# Computed values of lattice parameter a, lattice parameter b and density for crystals of space group Pmc2_1

I used Quantum ESPRESSO with vdW-DF3-opt1 to calculate the lattice parameter a, lattice parameter b and density for 8 crystals of space group Pmc2_1. The table gives the values I obtained. The mean atomic mass in the table is not a result of my calculations. It follows directly from the formula of each crystal. Calculations like these do not show whether all of these crystals can actually be made, and some of them exist only on paper.

```
crystal    a (Å)  b (Å)  density (g/cm³)  mean atomic mass (u)
AlBN2     2.8297   5.03            3.360                 16.45
ZnAlNO    3.1577   5.51            4.574                 30.59
ZnGaNO    3.2022   5.59            5.880                 41.28
InAlN2    3.3015   5.78            5.479                 42.45
ZnInNO    3.4689   5.79            6.338                 52.55
GaInAsN   3.8098   6.55            6.057                 68.37
GaInAsP   4.0765   7.07            4.991                 72.61
GaInSbAs  4.2880   7.47            5.541                 95.31
```

Of all the crystals in the table, GaInSbAs has the largest lattice parameter a (4.2880 Å) and AlBN2 the smallest (2.8297 Å). The order of the crystals by lattice parameter a is the same as their order by lattice parameter b, for every crystal in the table. I also looked at the series ZnAlNO 3.1577 Å, ZnGaNO 3.2022 Å, ZnInNO 3.4689 Å. Here a single element is replaced by the next one down its group, and each replacement raises the lattice parameter a. The 3 crystals that contain arsenic have a mean lattice parameter a of 4.0581 Å, while the others have a mean of 3.1920 Å.